This table covers 10 point defects in crystals that contain oxygen. The columns give maximum atomic spin moment and substitution energy, calculated with PBEsol in the unnamed plane-wave code.

```
crystal      crystal structure                      defect  max. spin moment of an atom (μB)  substitution energy (eV)
GdTaO4                    C2/c   N-doped, cell of 24 atoms                             6.874                      5.44
TiFe2BiO6                   R3  Co-doped, cell of 40 atoms                             3.524                      0.56
Li2O                      Pnma  Ni-doped, cell of 48 atoms                             0.866                      3.81
Zr2HfSnS2O6               Fmm2  Cu-doped, cell of 24 atoms                             0.500                      8.56
CaAl2O4                 P2_1/m  Sc-doped, cell of 28 atoms                             0.493                      1.73
SrO2                      Cmcm  La-doped, cell of 36 atoms                             0.467                     -1.64
Si2N2O                  Cmc2_1  Cd-doped, cell of 40 atoms                             0.314                      8.77
Ba3Nb2O8                  R-3m  Ge-doped, cell of 26 atoms                             0.299                      5.61
HfSiO4                    P2_1   B-doped, cell of 24 atoms                             0.283                      4.28
ScGaCu2O4                P-3m1  Zn-doped, cell of 32 atoms                             0.098                      1.66
```

The substitution energy is highest for Cd-doped Si2N2O (8.77 eV) and lowest for La-doped SrO2 (-1.64 eV). No clear link between the substitution energy and the maximum atomic spin moment appears here.

Conditions: neutral defects, with atoms exchanged with the pure elements.